The table holds calculated net spin moments per atom of 10 crystals of space group P2_1/c. Method: r2SCAN. Program: VASP. The crystal structures were relaxed beforehand with PBE+U, a different method. The column for mean atomic mass is not a result of the calculations. It is taken from the formula.

```
crystal     net moment per atom (μB)  mean atomic mass (u)
Mn2CrTlO6                       1.10                  46.2
Y2FeCoO6                        0.50                  38.9
MnSb2F8                         0.46                  40.9
NaCrAg2F6                       0.30                  40.5
Na3CrF6                         0.30                  23.5
Ca2VOsO6                        0.10                  41.7
NiPt2P2O10                      0.00                  44.7
Na2LiCoF6                       0.00                  22.6
Cs2Ni2O3                        0.00                  61.6
Rb6V2O7                         0.00                  48.4
```

The crystals that contain chromium number 3. Their net spin moment per atom is 0.57 μB on average, against 0.15 μB for the others. Here the mean atomic mass says little about the net spin moment per atom. No clear trend is seen.